**Calculated change in volume per atom, distance to the site's neighbours and gap between filled and empty levels for selenium-doped crystals**

Below, change in volume per atom, distance to the site's neighbours and gap between filled and empty levels for 11 selenium-doped crystals. All of it was calculated in VASP at the rev-vdW-DF2 level.

```
crystal,crystal structure,defect,change in volume (%),mean distance to neighbours (Å),gap between filled and empty levels (eV)
GeBi3SbTe7,P3m1,"Se-doped, cell of 36 atoms",-0.760,2.9069,0.30
Sb2Te3,R-3m,"Se-doped, cell of 35 atoms",-0.795,2.8401,0.08
GeSb2Te4,R3m,"Se-doped, cell of 28 atoms",-0.950,2.8388,0.19
BiI,C2/m,"Se-doped, cell of 24 atoms",-2.364,2.7662,0.00
ZrSnS4,P2/m,"Se-doped, cell of 24 atoms",0.922,2.7323,0.00
Zr2TiVS8,P-3m1,"Se-doped, cell of 36 atoms",0.681,2.5836,0.00
As5P,Aem2,"Se-doped, cell of 36 atoms",-0.416,2.5823,0.00
WMoTeS3,P3m1,"Se-doped, cell of 24 atoms",1.095,2.5549,0.54
PtSnS4,P3m1,"Se-doped, cell of 24 atoms",1.134,2.5127,0.60
GaS,P6_3/mmc,"Se-doped, cell of 32 atoms",1.003,2.4519,1.49
ZnPS3,C2/m,"Se-doped, cell of 30 atoms",1.006,2.2098,1.81
```

- The largest change in volume per atom belongs to Se-doped PtSnS4, at 1.134 %, and the smallest change in volume per atom to Se-doped BiI, at -2.364 %.
- As the distance to the site's neighbours goes up, the change in volume per atom mostly goes down.
- Compare Se-doped GeBi3SbTe7 and Se-doped BiI. The distance to the site's neighbours of Se-doped GeBi3SbTe7 is larger (2.9069 Å against 2.7662 Å), but its change in volume per atom is larger (-0.760 % against -2.364 %).
- Se-doped ZrSnS4 and Se-doped As5P break the trend too: Se-doped ZrSnS4 has the larger distance to the site's neighbours, 2.7323 Å against 2.5823 Å, yet its change in volume per atom is larger, 0.922 % against -0.416 %.
- Se-doped As5P and Se-doped WMoTeS3 match in distance to the site's neighbours, 2.5823 Å to 2.5549 Å, yet differ clearly in change in volume per atom, -0.416 % to 1.095 %.